# Computed effective electron mass, mean nearest-neighbour distance and band gap of crystals that contain oxygen

This table collects calculated effective electron mass, mean nearest-neighbour distance and band gap for 11 crystals that contain oxygen. The method throughout is PBEsol, and the program is VASP.

```
crystal,structure,electron mass (mₑ),mean nearest-neighbour distance (Å),band gap (eV)
Ba2CdO3,Pnma,0.36,2.40,1.94
NaLuHf2O6,Pmm2,0.43,2.07,3.13
ScAl3Cd2O8,R-3m,0.31,1.98,2.44
ScGaO3,R3,0.47,1.98,3.91
TaNbCu2O6,R-3,0.55,1.97,0.51
Mg3ScAl3In2O12,Cm,0.35,1.94,3.00
CaSiO3,cubic perovskite,0.38,1.94,3.86
Al2SiSnO6,R3,0.69,1.88,2.01
InPOF5,C2/m,0.59,1.76,2.79
HfSi3O8,Fmm2,0.66,1.64,4.92
TiCdH2O4,Pm,1.60,1.42,2.41
```

The mean nearest-neighbour distance ranges from 1.42 Å for TiCdH2O4 to 2.40 Å for Ba2CdO3. As a rule, crystals with a larger mean nearest-neighbour distance have a smaller effective electron mass, though the tendency is not strict. One exception is NaLuHf2O6. Its mean nearest-neighbour distance is larger than that of Mg3ScAl3In2O12 (2.07 Å against 1.94 Å), yet its effective electron mass is larger (0.43 mₑ against 0.35 mₑ). With PBEsol, calculated band gaps tend to come out smaller than measured band gaps.